The table below lists the volume per atom and formation energy of 10 crystals that contain gallium, calculated with PBEsol in the unnamed plane-wave code. The mean atomic mass is obtained from the composition and does not depend on the calculations.

```
crystal         structure  volume per atom (Å³)  mean atomic mass (u)  formation energy (eV/atom)
Al3Ga4InSb6As2         Pm                 27.86                    85                       -0.15
Zn3GaN              Pm-3m                 14.02                    56                        0.35
Ga6AsN5                Cm                 12.92                    47                       -0.34
Y2AlGa2N5           I-4m2                 13.55                    41                       -0.96
VGaCu4O8            I-4m2                 10.91                    36                       -1.19
Mg14VGa              Amm2                 21.17                    29                        0.07
AlGa2In3AsN5         P3m1                 14.98                    55                       -0.18
GaIn3Sb4               Pm                 33.02                   113                       -0.07
GaInAg2Se4            I-4                 25.76                    90                       -0.39
BaMgGa3             I-4m2                 23.00                    74                       -0.42
```

No crystal in the table exceeds the volume per atom of GaIn3Sb4, which is 33.02 Å³, and none falls below that of VGaCu4O8, which is 10.91 Å³. In general, the volume per atom is larger where the mean atomic mass is higher, with some exceptions.

The tendency does not hold for Ga6AsN5 and Mg14VGa: with 47 u the mean atomic mass of Ga6AsN5 is higher than the 29 u of Mg14VGa, while the volume per atom of Ga6AsN5, 12.92 Å³, is smaller than that of Mg14VGa, 21.17 Å³. The 4 crystals that contain nitrogen have a mean volume per atom of 13.87 Å³, compared with 23.62 Å³ for the remaining ones.